The table lists the formation energy, Young's modulus, mean nearest-neighbour distance and longitudinal speed of sound of 14 crystals that contain lead, calculated with SevenNet-l3i5 in SevenNet 0.13.0.

```
crystal             formation energy (eV/atom)  Young's modulus (GPa)  mean nearest-neighbour distance (Å)  longitudinal speed of sound (km/s)
SnPb3Te4 (Pm-3m)                         -0.39                     55                                3.266                               3.017
PbSbAsO6 (P312)                          -1.34                    117                                1.978                               4.960
CdPbSeS (R3m)                            -0.52                     50                                2.859                               3.191
Cr3NiPb4 (P-3m1)                          0.49                     46                                2.792                               2.904
SrTi2PbO6 (Pmm2)                         -2.73                     89                                1.998                               4.182
CdPb5Se2S4 (C2/m)                        -0.53                     54                                2.873                               3.154
Cd4PbS5 (C2/m)                           -0.51                     70                                2.743                               4.052
Cs2Pb3Bi (R-3m)                          -0.22                     20                                3.649                               2.121
BaTiSnPbO6 (Ama2)                        -2.22                     77                                2.063                               3.762
Ba2SnPbO6 (P4/mmm)                       -1.93                    178                                2.282                               5.343
Fe2SnPb3 (Fmm2)                           0.27                     44                                2.842                               3.047
TaPb2SbS6 (C2/m)                         -0.52                     35                                2.569                               3.404
CdPb2Te3 (P-3m1)                         -0.38                     40                                3.180                               2.824
In2Pb2O5 (Ima2)                          -1.27                     69                                2.190                               3.565
```

The Young's modulus ranges from 20 GPa for Cs2Pb3Bi to 178 GPa for Ba2SnPbO6. The longitudinal speed of sound mostly follows the Young's modulus, being higher in crystals whose Young's modulus is higher. Against this, SnPb3Te4 has a higher Young's modulus than TaPb2SbS6 (55 GPa against 35 GPa) but a lower longitudinal speed of sound (3.017 km/s against 3.404 km/s). Crystals that contain oxygen (5 in the table) average 106 GPa in Young's modulus, the remaining ones 46 GPa.